For 15 crystals of space group I4_1/amd, we calculated minimum optical phonon frequency, refractive index and mean nearest-neighbour distance with r2SCAN as implemented in the unnamed code, and the results are collected below.

| crystal | min. optical phonon at Γ (cm⁻¹) | long-wavelength refractive index | mean nearest-neighbour distance (Å) |
|---|---|---|---|
| LaAsO4 | 89.2 | 1.8 | 1.8194 |
| ThO2 | 96.6 | 1.9 | 2.3026 |
| HfSiO4 | 145.0 | 1.9 | 1.7052 |
| ThGeO4 | 107.3 | 1.9 | 1.8572 |
| SnO2 | 153.2 | 1.9 | 2.0549 |
| ZrSiO4 | 138.7 | 2.0 | 1.7089 |
| LaVO4 | 84.0 | 2.0 | 1.8383 |
| LuVO4 | 96.9 | 2.0 | 1.7954 |
| BSbO4 | 152.6 | 2.0 | 1.5740 |
| TaBO4 | 162.1 | 2.2 | 1.5642 |
| BaCu2O2 | 50.0 | 2.4 | 1.9864 |
| SrCu2O2 | 56.8 | 2.4 | 1.9562 |
| TiO2 | 137.7 | 2.5 | 1.9328 |
| HfSiS4 | −46.4 | 2.7 | 2.2040 |
| HfSiSe4 | −37.9 | 3.1 | 2.3487 |

Of all entries, TaBO4 has the highest minimum optical phonon frequency, at 162.1 cm⁻¹, and HfSiS4 the lowest, at −46.4 cm⁻¹. If you compare crystals two at a time, the one with the larger mean nearest-neighbour distance mostly has the lower minimum optical phonon frequency. Look at SnO2 and LaAsO4 to see that the rule is not strict: SnO2 has a larger mean nearest-neighbour distance (2.0549 Å against 1.8194 Å), but a higher minimum optical phonon frequency (153.2 cm⁻¹ against 89.2 cm⁻¹). Likewise, when we compare ThO2 with BaCu2O2, we see a larger mean nearest-neighbour distance for ThO2 (2.3026 Å vs. 1.9864 Å) together with a higher minimum optical phonon frequency (96.6 cm⁻¹ vs. 50.0 cm⁻¹). Averaged over the 3 crystals that contain hafnium, the minimum optical phonon frequency is 20.2 cm⁻¹, compared with 110.4 cm⁻¹ for the rest. In the table, a negative frequency marks an imaginary one. An imaginary frequency means the structure is not stable in this form.